# Calculated density of states near the Fermi level and work function for films that contain antimony

This entry holds the density of states near the Fermi level and work function of 8 films that contain antimony, as calculated with PBEsol in CP2K 2026.2. The crystal structures had been relaxed with PBE before these calculations.

```
crystal          crystal structure                     film  DOS within 0.2 eV of the Fermi level (states/eV per atom)  work function (eV)
GeSb2Te4(10-11)               R-3m                    7.5 Å                                                      0.656                4.94
CrSb(10-10)                      –  10 Å, Sb at the surface                                                      0.410                4.85
Ru2SbP(100)                 Pmn2_1                    9.4 Å                                                      0.759                4.80
Cr3Sb2P(10-10)                   –   10 Å, P at the surface                                                      0.526                4.53
CuAuSb2(10-10)               P-3m1                   11.3 Å                                                      0.311                4.44
In2BiSb(100)                     –  10 Å, Sb at the surface                                                      0.343                4.16
YPd2Sb2(100)                P4/nmm                    8.9 Å                                                      0.403                4.14
In6Sb5P(10-10)               P-3m1                    7.3 Å                                                      0.356                4.13
```

GeSb2Te4(10-11) has the largest work function here, at 4.94 eV, and In6Sb5P(10-10) the smallest, at 4.13 eV. Broadly, a larger work function comes with a higher density of states near the Fermi level in this table, although the pattern is not strict. The tendency does not hold for CuAuSb2(10-10) and YPd2Sb2(100). Although CuAuSb2(10-10) has the larger work function, 4.44 eV compared with 4.14 eV, its density of states near the Fermi level of 0.311 states/eV per atom is lower than the 0.403 states/eV per atom of YPd2Sb2(100).